Computed volume per atom and density of crystals of three elements

Here are volume per atom and density for 11 crystals of three elements. The calculations used MACE-MPA-0 and were carried out in MACE. The mean atomic mass follows directly from the formula of each crystal.

```
crystal	volume per atom (Å³)	density (g/cm³)	mean atomic mass (u)
CaSO4 (F-43m)	25.7	1.5	22.7
MnAl2B6 (R-3m)	8.1	3.9	19.3
TiV7O16 (P1)	10.9	4.2	27.5
MoTe3O12 (Im-3m)	13.9	5.0	41.9
AlGaTe5 (I-4)	32.9	5.3	105.0
BaCaGa8 (Cmmm)	22.2	5.5	73.5
Zn2CoTe3 (Imm2)	28.2	5.6	95.4
Ge2SiN4 (spinel)	9.6	5.7	32.8
CeNi2Si2 (I4/mmm)	15.6	6.7	62.7
TiTaAl2 (Cmmm)	16.3	7.2	70.7
MgHfN2 (P3m1)	12.6	7.6	57.7
```

The mean atomic masses mostly follow the volumes per atom. A crystal with a larger volume per atom usually has a higher mean atomic mass. CaSO4 and MgHfN2 run against this tendency. The volume per atom of CaSO4 is larger, at 25.7 Å³ against 12.6 Å³. Yet its mean atomic mass is lower, at 22.7 u against 57.7 u. The mean volume per atom is 25.0 Å³ for the 3 crystals that contain tellurium. For the remaining crystals it is 15.1 Å³.